Calculated mean nearest-neighbour distance and elastic constant C11 for crystals of space group P4mm that contain oxygen

Below are the mean nearest-neighbour distance and elastic constant C11 of 7 crystals of space group P4mm that contain oxygen, all computed with SevenNet-0 using SevenNet 0.13.0.

\begin{tabular}{lrr}
\hline
crystal & mean nearest-neighbour distance (Å) & C11 (GPa) \\
\hline
Li2Cu4BiAsO8 & 1.963 & 77 \\
SrYCuAgO5 & 2.150 & 170 \\
ZrTi2Pb3O9 & 2.046 & 180 \\
LiSnO3 & 2.052 & 185 \\
Sr2TiPbO6 & 2.090 & 195 \\
Ba2ZrTiO6 & 2.201 & 268 \\
MoTeO6 & 1.867 & 294 \\
\hline
\end{tabular}

No clear trend connects mean nearest-neighbour distance with elastic constant C11 in this table.